The following table contains calculated density and volume per atom for 14 crystals that contain praseodymium. The calculations were done with PBE in VASP 6.6.1. Unlike the other columns, the mean atomic mass was not calculated but obtained from the formula.

| crystal | density (g/cm³) | volume per atom (Å³) | mean atomic mass (u) |
|---|---|---|---|
| LiPr3N2 (P6/mmm) | 5.6 | 22.6 | 76.3 |
| PrYSe3 (R-3c) | 4.8 | 32.5 | 93.3 |
| PrSi3 (Cu3Au type) | 4.8 | 19.5 | 56.3 |
| PrYSe3 (P1) | 4.3 | 36.2 | 93.3 |
| KPrI4 (F-43m) | 4.5 | 42.8 | 114.6 |
| LiPr3N2 (I4/mmm) | 5.2 | 24.3 | 76.3 |
| Pr4O (Im-3m) | 9.9 | 19.4 | 115.9 |
| PrWCl2 (P4/mmm) | 6.8 | 24.1 | 98.9 |
| LiPr3N2 (P-62m) | 5.6 | 22.7 | 76.3 |
| PrAl3Mo2 (P222_1) | 6.1 | 18.9 | 69.0 |
| PrScO (P6_3mc) | 5.9 | 19.1 | 67.3 |
| Pr2B (Pnnm) | 5.8 | 27.8 | 97.5 |
| PrW2I2 (P4/nmm) | 10.7 | 23.6 | 152.5 |
| NaPr (P1) | 3.8 | 35.7 | 82.0 |

Crystals with a larger volume per atom tend to have a lower density, although the trend is not without exceptions. For Pr2B and PrSi3, the trend is reversed: Pr2B has the larger volume per atom of the two (27.8 Å³ and 19.5 Å³), but the density of Pr2B (5.8 g/cm³) is higher than that of PrSi3 (4.8 g/cm³). Even with a larger volume per atom, Pr2B is denser than PrSi3. The reason is the mean atomic mass, which is 97.5 u for Pr2B and 56.3 u for PrSi3. I obtain the largest volume per atom for KPrI4, with 42.8 Å³, and the smallest for PrAl3Mo2, with 18.9 Å³.